# Calculated surface energy and mean nearest-neighbour distance for films with (001) faces

The table below lists the surface energy and mean nearest-neighbour distance of 9 films with (001) faces, all of which I calculated with PBEsol in GPAW 26.7.0.

| crystal | crystal structure | film | surface energy (J/m²) | mean nearest-neighbour distance (Å) |
|---|---|---|---|---|
| YPt(001) | Pnma | 11.0 Å | 1.54 | 2.80 |
| CuAu2(001) | C2/c | 9.1 Å | 1.09 | 2.70 |
| NbGe2(001) | I4/mmm | 12.7 Å | 1.40 | 2.67 |
| Al2GaAs3(001) | Immm | 22.4 Å | 0.87 | 2.59 |
| W3Si4Ge2(001) | C2/m | 9.0 Å | 2.90 | 2.54 |
| Cu(001) | fcc | 5.4 Å | 1.79 | 2.50 |
| ZrTa2C3(001) | I4/mmm | 6.8 Å | 1.90 | 2.19 |
| GeO2(001) | I4_1/amd | 4.6 Å | 1.91 | 1.91 |
| SiN2(001) | Pa-3 | 11.1 Å | 2.51 | 1.59 |

I find the largest mean nearest-neighbour distance for YPt(001) and the smallest for SiN2(001), at 2.80 Å and 1.59 Å respectively. A larger mean nearest-neighbour distance mostly goes with a lower surface energy in this table. Compare YPt(001) and Al2GaAs3(001). Although the mean nearest-neighbour distance of YPt(001) (2.80 Å) is larger than that of Al2GaAs3(001) (2.59 Å), the surface energy of YPt(001) (1.54 J/m²) is higher than that of Al2GaAs3(001) (0.87 J/m²). I also find the tendency broken by W3Si4Ge2(001) and ZrTa2C3(001). The mean nearest-neighbour distance of W3Si4Ge2(001) is larger, 2.54 Å compared with 2.19 Å for ZrTa2C3(001), but its surface energy is higher, at 2.90 J/m² against 1.90 J/m².